## Minimum direct gaps of crystals that contain gallium

For 16 crystals that contain gallium, we calculated minimum direct gaps with PBE in Quantum ESPRESSO. The results are in the table. The relaxed structures come from LDA. The column with mean atomic mass needs no calculation. The formula fixes it.

| crystal | minimum direct gap (eV) | mean atomic mass (u) |
|---|---|---|
| GaPO4 (P3_121) | 5.001 | 27.4 |
| Sc2AlGaO6 (R3) | 4.653 | 28.3 |
| Al2GaN3 (P6_3mc) | 3.368 | 27.6 |
| ScGa2InO6 (R3) | 3.314 | 39.5 |
| AlGa2InO6 (R3) | 3.201 | 37.7 |
| AlGa2N3 (P3m1) | 2.526 | 34.7 |
| ScGa2N3 (P3m1) | 2.304 | 37.7 |
| ScAlGaN3 (P3m1) | 2.030 | 30.6 |
| GaAuC2O6 (R-3) | 1.470 | 38.7 |
| Ga4AsP3 (Amm2) | 1.407 | 55.8 |
| Ga2AsP (P3m1) | 1.175 | 61.3 |
| Ga5As3P2 (I-4m2) | 1.174 | 63.5 |
| Ga7InN8 (P3m1) | 1.058 | 44.7 |
| Ga3AlAs4 (Cm) | 0.808 | 67.0 |
| Ga2InN3 (P3m1) | 0.631 | 49.4 |
| Ga5InAs3P3 (P3m1) | 0.328 | 65.1 |

Crystals with a larger minimum direct gap mostly have a lower mean atomic mass. ScGa2InO6 is an exception. Its minimum direct gap is larger than that of ScAlGaN3 (3.314 eV against 2.030 eV), but its mean atomic mass is higher (39.5 u against 30.6 u). The mean minimum direct gap is 3.528 eV for the 5 crystals that contain oxygen and 1.528 eV for the rest. In minimum direct gap, Ga5InAs3P3 sits at the bottom with 0.328 eV. GaPO4 sits at the top with 5.001 eV.

Some of these crystals exist only on paper. The calculations do not show whether they can all be made.